Crystals that contain gallium: effective electron mass, band gap and effective hole mass

Calculations with optB88-vdW in SIESTA gave the effective electron mass, band gap and effective hole mass listed here for 12 crystals that contain gallium. Geometries were taken from a prior relaxation with PBE. The mean atomic mass is not a calculated result but follows from the formula.

| crystal | structure | mean atomic mass (u) | electron mass (mₑ) | band gap (eV) | hole mass (mₑ) |
|---|---|---|---|---|---|
| AlGaInAs3 | Imm2 | 72.7 | 0.026 | 0.3 | 0.1 |
| GaInP2 | P3m1 | 61.6 | 0.067 | 0.6 | 0.2 |
| AlGa2In3P6 | Pm | 58.1 | 0.090 | 1.0 | 0.2 |
| AlGa3In2P6 | Pm | 54.3 | 0.105 | 1.1 | 0.2 |
| Ga2Se3 | Cc | 75.3 | 0.140 | 1.0 | 0.3 |
| Ga2InBN4 | Pm | 40.1 | 0.181 | 1.3 | 0.4 |
| LiGaS2 | R3m | 35.2 | 0.187 | 0.6 | 0.8 |
| Ga2O3 | R-3c | 37.5 | 0.203 | 2.2 | 1.4 |
| AlGa2BN4 | Pm | 29.2 | 0.290 | 2.9 | 0.6 |
| LiGaS2 | I-42d | 35.2 | 0.342 | 2.8 | 0.6 |
| ScAlGa2N4 | R3m | 33.4 | 0.349 | 1.2 | 0.7 |
| GaAlP2 | P3m1 | 39.7 | 0.352 | 1.6 | 0.3 |

The largest band gap in the table belongs to AlGa2BN4, at 2.9 eV, and the smallest to AlGaInAs3, at 0.3 eV. Across the table, the band gap tends to be larger in crystals whose effective electron mass is larger.

LiGaS2 (R3m) departs from this pattern relative to AlGa3In2P6. Its effective electron mass is larger, 0.187 mₑ against 0.105 mₑ, while its band gap is smaller, 0.6 eV against 1.1 eV. The 5 crystals that contain indium have a mean band gap of 0.9 eV, the others one of 1.8 eV.